## Crystals of three elements: calculated density, mean nearest-neighbour distance and minimum direct gap

Using ABINIT with AM05, we obtained the density, mean nearest-neighbour distance and minimum direct gap of 6 crystals of three elements, listed below. Unlike the other columns, the mean atomic mass follows from the composition.

```
crystal	structure	density (g/cm³)	mean nearest-neighbour distance (Å)	minimum direct gap (eV)	mean atomic mass (u)
Cs3ScCl6	Fm-3m	2.9	2.88	4.1	65.6
Rb3ScCl6	Fm-3m	2.5	2.83	4.1	51.4
K3ScCl6	Fm-3m	1.9	2.80	4.1	37.5
ScAgSe2	P-3m1	6.2	2.73	1.0	77.7
SrCaO2	P4/mmm	4.3	2.49	3.3	39.9
SrMgO2	P4/mmm	4.3	2.39	2.0	36.0
```

For the 3 crystals that contain chlorine, the minimum direct gap averages 4.1 eV. The other crystals average 2.1 eV. Crystals with a larger minimum direct gap tend to have a lower density.